Using VASP 6.6.1, the effective electron mass and birefringence of 7 crystals that contain calcium were calculated with LDA. The results are tabulated below. The calculations were performed on structures relaxed in advance with r2SCAN. Unlike the other columns, the mean atomic mass follows from the formula alone.

\begin{tabular}{lrrrr}
\hline
crystal & structure & mean atomic mass (u) & electron mass (mₑ) & birefringence, extraordinary less ordinary index \\
\hline
Ca2SiGeO6 & Fm-3m & 27.69 & 0.313 & 0.000 \\
CaMgAlAgS4 & I-4 & 40.93 & 0.248 & -0.104 \\
Ca2TaAlO6 & Fm-3m & 38.41 & 0.719 & 0.000 \\
CaGaAsO & P6\_3mc & 50.18 & 0.123 & -0.844 \\
CaPbO3 & R-3 & 59.05 & 0.336 & -0.172 \\
CaMgSn2O6 & R3 & 39.78 & 0.315 & -0.106 \\
CaAlAsO & P6\_3mc & 39.50 & 0.312 & -0.479 \\
\hline
\end{tabular}

Values of birefringence of -0.106 for CaMgSn2O6 and -0.479 for CaAlAsO are found, despite nearly equal values of mean atomic mass of 39.78 u and 39.50 u. Crystals with a higher mean atomic mass mostly have a lower birefringence. Not all crystals follow this pattern. For CaMgAlAgS4, the mean atomic mass is 40.93 u and thus higher than the 39.50 u of CaAlAsO, while the birefringence of CaMgAlAgS4 (-0.104) is higher than that of CaAlAsO (-0.479).